**Computed mean nearest-neighbour distance and density for a set of crystals of space group P4/mmm**

For each of 13 crystals of space group P4/mmm, we calculated the mean nearest-neighbour distance and density with MACE-MPA-0, using MACE, and the results are collected in the table below.

```json
[
  {"crystal": "Mg6InCd", "mean nearest-neighbour distance (Å)": 3.152, "density (g/cm³)": 3.5},
  {"crystal": "NaLaTi2Se6", "mean nearest-neighbour distance (Å)": 2.689, "density (g/cm³)": 4.8},
  {"crystal": "BaCaZr2O6", "mean nearest-neighbour distance (Å)": 2.264, "density (g/cm³)": 5.1},
  {"crystal": "In3BrO4", "mean nearest-neighbour distance (Å)": 2.310, "density (g/cm³)": 6.4},
  {"crystal": "HfTiSn2O6", "mean nearest-neighbour distance (Å)": 2.145, "density (g/cm³)": 7.0},
  {"crystal": "MnCd3O4", "mean nearest-neighbour distance (Å)": 2.361, "density (g/cm³)": 7.2},
  {"crystal": "La2HgGeO6", "mean nearest-neighbour distance (Å)": 2.136, "density (g/cm³)": 7.8},
  {"crystal": "HfTi2PbO6", "mean nearest-neighbour distance (Å)": 2.092, "density (g/cm³)": 8.0},
  {"crystal": "EuBi2IO4", "mean nearest-neighbour distance (Å)": 2.466, "density (g/cm³)": 8.1},
  {"crystal": "NiPt3Si4Ge4", "mean nearest-neighbour distance (Å)": 2.503, "density (g/cm³)": 8.6},
  {"crystal": "LuBi2BrO4", "mean nearest-neighbour distance (Å)": 2.413, "density (g/cm³)": 8.8},
  {"crystal": "AlTlNi6N2", "mean nearest-neighbour distance (Å)": 2.073, "density (g/cm³)": 8.9},
  {"crystal": "NiPt6Si", "mean nearest-neighbour distance (Å)": 2.736, "density (g/cm³)": 17.8}
]
```

The mean nearest-neighbour distance ranges from 2.073 Å for AlTlNi6N2 up to 3.152 Å for Mg6InCd. The density and the mean nearest-neighbour distance seem to vary independently in this set of crystals, with no clear pattern linking them.